## Worked example: ionisation energy and minimum direct gap of films with (10-10) faces that contain sulfur

Using GPAW 26.7.0 at the HSE06@PBE level, we computed the ionisation energy and minimum direct gap of 16 films with (10-10) faces that contain sulfur. The table collects these results. Keep in mind that the geometries come from a PBE relaxation carried out beforehand.

```
crystal               crystal structure                     film  ionisation energy (eV)  minimum direct gap (eV)
NaNbS2(10-10)                  P6_3/mmc                    5.9 Å                    4.32                      0.8
Zn3TeS2(10-10)                        –  10 Å, Te at the surface                    4.93                      1.6
Pb6SeS5(10-10)                    P-3m1                    7.4 Å                    5.55                      1.6
Mg2Zn3SnSe3S3(10-10)               P31m                   18.1 Å                    5.20                      1.9
ZnS(10-10)                       P6_3mc                   11.1 Å                    5.90                      2.0
MgS(10-10)                       P6_3mc                    3.5 Å                    5.45                      2.1
Mg3Cd3Te2SeS3(10-10)               P31m                   19.5 Å                    6.40                      2.2
GaInS3(10-10)                       R32                    7.4 Å                    7.01                      2.3
CdS(10-10)                     wurtzite                   10.9 Å                    6.60                      2.3
Zn2SeS(10-10)                    P6_3mc                   10.3 Å                    6.28                      2.6
Zn4SeS3(10-10)                        –  13 Å, Se at the surface                    6.25                      2.7
Zn4S3O(10-10)                         –   13 Å, O at the surface                    6.43                      2.7
Zn3S2O(10-10)                         –   10 Å, O at the surface                    6.55                      2.7
Zn3SeS2(10-10)                        –  10 Å, Se at the surface                    6.24                      2.8
AlInS3(10-10)                       R-3                    5.5 Å                    7.10                      2.8
Mg6Te2SeS3(10-10)                  P31m                   19.2 Å                    6.40                      3.1
```

Compare the minimum direct gap with the ionisation energy: where one is larger, the other is usually higher too. The tendency does not hold for Zn3SeS2(10-10) and GaInS3(10-10). The minimum direct gap of Zn3SeS2(10-10) is larger, 2.8 eV against 2.3 eV, but its ionisation energy, 6.24 eV, is lower than that of GaInS3(10-10), 7.01 eV.